This section reports electron affinity and ionisation energy of 11 films that contain arsenic, computed with r2SCAN in VASP. All calculations used geometries relaxed beforehand with PBE.

<table>
<tr><th>crystal</th><th>crystal structure</th><th>film</th><th>electron affinity (eV)</th><th>ionisation energy (eV)</th></tr>
<tr><td>PdAs2(001)</td><td>Pa-3</td><td>6.1 Å</td><td>4.9</td><td>5.059</td></tr>
<tr><td>Ta2AsP(010)</td><td>Imm2</td><td>3.4 Å</td><td>4.8</td><td>4.946</td></tr>
<tr><td>TlAs(110)</td><td>zinc blende</td><td>13.5 Å</td><td>4.7</td><td>4.814</td></tr>
<tr><td>Ga5Sb2As2P(100)</td><td>Imm2</td><td>6.3 Å</td><td>4.6</td><td>5.148</td></tr>
<tr><td>GaIn2Sb2As(010)</td><td>Imm2</td><td>20.2 Å</td><td>4.6</td><td>4.636</td></tr>
<tr><td>In2BiAs(110)</td><td>–</td><td>10 Å, As at the surface</td><td>4.5</td><td>4.767</td></tr>
<tr><td>AlIn2Sb2As(11-20)</td><td>P3m1</td><td>6.7 Å</td><td>4.5</td><td>5.086</td></tr>
<tr><td>Al3AsP2(010)</td><td>Imm2</td><td>17.8 Å</td><td>4.4</td><td>5.736</td></tr>
<tr><td>Ga3As2N(100)</td><td>Imm2</td><td>5.7 Å</td><td>4.4</td><td>5.395</td></tr>
<tr><td>Al2Ga2InAs5(010)</td><td>Cm</td><td>8.2 Å</td><td>3.9</td><td>5.392</td></tr>
<tr><td>AlIn2AsP2(010)</td><td>Imm2</td><td>12.4 Å</td><td>3.8</td><td>5.424</td></tr>
</table>

In general, the electron affinity is smaller where the ionisation energy is higher. The relation is a tendency, not a rule. The tendency does not hold for PdAs2(001) compared with GaIn2Sb2As(010). With a higher ionisation energy (5.059 eV, against 4.636 eV for GaIn2Sb2As(010)), PdAs2(001) has a larger electron affinity, 4.9 eV against 4.6 eV. Another case: with ionisation energy values of 4.946 eV for Ta2AsP(010) and 4.767 eV for In2BiAs(110), Ta2AsP(010) has the higher ionisation energy, while its electron affinity of 4.8 eV is larger than the value of 4.5 eV found for In2BiAs(110). At the upper end of the ionisation energy range is Al3AsP2(010) with 5.736 eV. At the lower end is GaIn2Sb2As(010) with 4.636 eV.